Films that contain silicon: electron affinity, band gap and ionisation energy

The table lists 9 films that contain silicon. For each, it gives the electron affinity, band gap and ionisation energy. All values were calculated with HSE06@PBE in GPAW. These calculations used fixed structures. They had been relaxed earlier with PBEsol.

```
crystal	crystal structure	film	electron affinity (eV)	band gap (eV)	ionisation energy (eV)
SiO2(101)	rutile	11.3 Å	2.62	5.8	8.387
SiGeO4(010)	Pc	15.3 Å	4.57	3.4	8.015
Y2Si2O7(010)	P2_1/c	5.4 Å	2.12	5.5	7.593
SiGeN2O(001)	P2_1	19.2 Å	3.20	4.3	7.469
Si6P2N4O3(010)	–	8 Å, P at the surface	3.54	2.4	5.944
MgSiP2(110)	I-42d	8.1 Å	4.04	1.8	5.863
SiC(110)	zinc blende	13.9 Å, H-capped	3.07	2.6	5.678
MgSiN2(11-20)	R3m	9.2 Å	2.74	2.9	5.617
ZrSiC2(11-20)	P6_3mc	5.0 Å	3.30	0.8	4.125
```

Among these crystals, SiO2(101) has the highest ionisation energy. ZrSiC2(11-20) has the lowest one. The band gap tends to follow the ionisation energy. Crystals whose ionisation energy is higher mostly have a band gap that is larger.

Not every pair fits. Si6P2N4O3(010) has the higher ionisation energy, 5.944 eV compared with 5.617 eV for MgSiN2(11-20). Its band gap, 2.4 eV, is smaller than the 2.9 eV of MgSiN2(11-20). Group the crystals by whether they contain oxygen. The 5 that do average 7.482 eV in ionisation energy. The others average 5.321 eV.